Crystals with the half-Heusler structure: maximum atomic spin moment and lattice parameter a

For 15 crystals with the half-Heusler structure, the maximum atomic spin moment and lattice parameter a were calculated with PBEsol in VASP, and the results are collected below.

| crystal | max. spin moment of an atom (μB) | a (Å) |
|---|---|---|
| GdNiSb | 6.8 | 6.3099 |
| GdNiBi | 6.8 | 6.4274 |
| LiTbIn | 5.8 | 6.6085 |
| LiTbSn | 5.7 | 6.5351 |
| LiTbPb | 5.7 | 6.6197 |
| MnPdSb | 3.8 | 6.1198 |
| MnPtSb | 3.8 | 6.1398 |
| MnIrSb | 3.2 | 6.0301 |
| MnCoSi | 2.6 | 5.3491 |
| TiVSi | 2.2 | 5.9292 |
| TmNiSb | 1.5 | 6.2615 |
| VNiP | 1.5 | 5.3797 |
| TiCuMo | 1.1 | 5.9153 |
| CoNiSi | 1.0 | 5.2903 |
| HfCoSi | 0.4 | 5.7184 |

The maximum atomic spin moment and the lattice parameter a largely go together: a larger maximum atomic spin moment usually comes with a larger lattice parameter a. GdNiSb and LiTbPb provide a counterexample. The maximum atomic spin moment of GdNiSb is larger (6.8 μB against 5.7 μB), but the lattice parameter a of GdNiSb is smaller (6.3099 Å against 6.6197 Å).